### Calculated maximum atomic spin moment and gap between filled and empty levels of point defects in crystals that contain oxygen

We calculated the maximum atomic spin moment and gap between filled and empty levels of 10 point defects in crystals that contain oxygen with AM05 as implemented in Quantum ESPRESSO, and the values are collected in the table. All crystal structures had been relaxed with PBE before these calculations.

```
crystal        crystal structure                                              defect  max. spin moment of an atom (μB)  gap between filled and empty levels (eV)
ScAl2InO6                     R3                           W-doped, cell of 40 atoms                             1.301                                      0.00
Nb2O5                       C2/c                        Nb vacancy, cell of 27 atoms                             1.098                                      0.00
MnO                         R-3m                        Mn vacancy, cell of 27 atoms                             3.957                                      0.00
Li2NbAsO6                     R3                          Sn-doped, cell of 40 atoms                             0.124                                      0.00
Zr3HfO8                     Pmm2                          Bi-doped, cell of 24 atoms                             0.133                                      0.00
NbVO5                         Cm  O vacancy (next to 1 Nb and 2 V), cell of 27 atoms                             0.528                                      0.05
NbSbO5                        Cc                        Nb vacancy, cell of 27 atoms                             1.171                                      0.07
WMoPb2O8                     I-4                          In-doped, cell of 24 atoms                             0.199                                      0.18
YTaO4                       P2/c                                             12.5% N                             0.544                                      0.31
Lu2TaNbSi4O16              P-4m2          Si vacancy (site 1 of 3), cell of 23 atoms                             0.587                                      0.64
```

No clear relation between the gap between filled and empty levels and the maximum atomic spin moment was found in this table.